For each of 15 crystals that contain copper, the table lists the density of states near the Fermi level and mean nearest-neighbour distance. These are computed values, obtained with PBE as implemented in GPAW.

```
crystal     structure  DOS within 0.2 eV of the Fermi level (states/eV per atom)  mean nearest-neighbour distance (Å)
TiCu        CsCl type                                                       1.92                                 2.67
CoCu2Ag        P4/mmm                                                       0.78                                 2.57
Cu3TeC           Pmmm                                                       0.68                                 2.13
CuSn4            Ccce                                                       0.46                                 2.79
Cd4CuAuSn4         C2                                                       0.45                                 2.76
Al4NiCu        P4/mmm                                                       0.36                                 2.48
AlCo2CuO4        C2/m                                                       0.33                                 1.90
KCu4As2          R-3m                                                       0.29                                 2.60
Cu2AuSn          Ama2                                                       0.28                                 2.66
AlCu2Ag          R-3m                                                       0.28                                 2.56
Al3CuRh         P-3m1                                                       0.27                                 2.50
Zn6Cu2CO       P4/mmm                                                       0.26                                 2.19
Al3CuTe2S3      P-62m                                                       0.22                                 2.34
Cu6TeC          P-6m2                                                       0.19                                 2.21
Al5CuMo2       P4/mmm                                                       0.13                                 2.67
```

The density of states near the Fermi level does not follow the mean nearest-neighbour distance in any clear way here.